This table gives the electron affinity, ionisation energy and band gap of 12 sheets that contain selenium. All values were calculated with PBE+D3 using PySCF 2.15.1. I took the geometries from a prior relaxation with PBE+D3(BJ).

```
crystal	form	electron affinity (eV)	ionisation energy (eV)	band gap (eV)
Ga2TeSe	2 layers	3.902	4.90	1.0
GaSe	3 layers	4.034	5.25	1.2
Sb4Se3S3	2 layers	4.225	5.13	0.9
Sb2Te2Se	single layer	4.228	4.94	0.7
Sb4Te3Se3	2 layers	4.345	4.63	0.3
InSe	parallel, Se over Se	4.593	5.80	1.2
GaInSeS	2 layers	4.615	5.76	1.1
BiSbTeSe2	single layer	4.634	5.54	0.9
HgSnSe2	4 layers	4.824	5.38	0.6
Bi2Se3	single layer	5.092	6.02	0.9
SnSe2	2 layers	5.450	6.10	0.6
GeSn2Se6	2 layers	5.520	5.78	0.3
```

In this set, the ionisation energy is highest for SnSe2 and lowest for Sb4Te3Se3. As a rule, though with some exceptions, I find a larger electron affinity for crystals whose ionisation energy is higher.

The tendency does not hold for GaSe and Sb4Te3Se3. The ionisation energy of GaSe is higher (5.25 eV, against 4.63 eV for Sb4Te3Se3). Its electron affinity is smaller (4.034 eV, against 4.345 eV). I also find the tendency broken for InSe and HgSnSe2. Here InSe has an ionisation energy of 5.80 eV and HgSnSe2 one of 5.38 eV, so the ionisation energy of InSe is higher, but the electron affinity of InSe is smaller, at 4.593 eV against 4.824 eV.